Calculations with G0W0@r2SCAN in VASP were carried out for 11 crystals that contain oxygen. The resulting minimum direct gaps are summarized in the table. The calculations were carried out on structures that had already been relaxed with HSE06. Unlike the other quantities, the mean atomic mass was not calculated but derived from the formula.

```json
[
  {"crystal": "Sr2HfTiO6", "structure": "P4/mmm", "minimum direct gap (eV)": 4.07, "mean atomic mass (u)": 49.76},
  {"crystal": "BaSr3O4", "structure": "Pm-3m", "minimum direct gap (eV)": 4.21, "mean atomic mass (u)": 58.02},
  {"crystal": "BaCaTi2O6", "structure": "Pmm2", "minimum direct gap (eV)": 4.21, "mean atomic mass (u)": 36.91},
  {"crystal": "La2ScGaO6", "structure": "C2/m", "minimum direct gap (eV)": 5.89, "mean atomic mass (u)": 48.85},
  {"crystal": "Sc3Ga3WO12", "structure": "R3", "minimum direct gap (eV)": 5.25, "mean atomic mass (u)": 37.89},
  {"crystal": "Ba3ZnP2O", "structure": "P4/mmm", "minimum direct gap (eV)": 1.43, "mean atomic mass (u)": 79.33},
  {"crystal": "Ba2HfTiO6", "structure": "P4/mmm", "minimum direct gap (eV)": 3.67, "mean atomic mass (u)": 59.70},
  {"crystal": "In2O3", "structure": "R-3c", "minimum direct gap (eV)": 2.54, "mean atomic mass (u)": 55.53},
  {"crystal": "LaGaAu2O4", "structure": "C2/m", "minimum direct gap (eV)": 2.28, "mean atomic mass (u)": 83.32},
  {"crystal": "La2ScAlO6", "structure": "C2/m", "minimum direct gap (eV)": 5.71, "mean atomic mass (u)": 44.58},
  {"crystal": "Ca2HfTiO6", "structure": "P4/mmm", "minimum direct gap (eV)": 4.09, "mean atomic mass (u)": 40.25}
]
```

- Crystals with a larger minimum direct gap tend to have a lower mean atomic mass.
- An exception to this tendency is provided by La2ScGaO6 and BaCaTi2O6: La2ScGaO6 has the larger minimum direct gap of the two (5.89 eV against 4.21 eV), yet its mean atomic mass (48.85 u) is higher than that of BaCaTi2O6 (36.91 u).
- Values of the minimum direct gap range from 1.43 eV for Ba3ZnP2O to 5.89 eV for La2ScGaO6.
- When the table is divided into the 3 crystals that contain scandium and the others, mean minimum direct gaps of 5.62 eV and 3.31 eV are found, respectively.
- In the sequence Ca2HfTiO6 4.09 eV, Sr2HfTiO6 4.07 eV, Ba2HfTiO6 3.67 eV, only one element changes, moving down its group, and the minimum direct gap decreases throughout.

It should be kept in mind that such calculations do not establish whether each of these crystals can be synthesized. Some are known only as computed structures.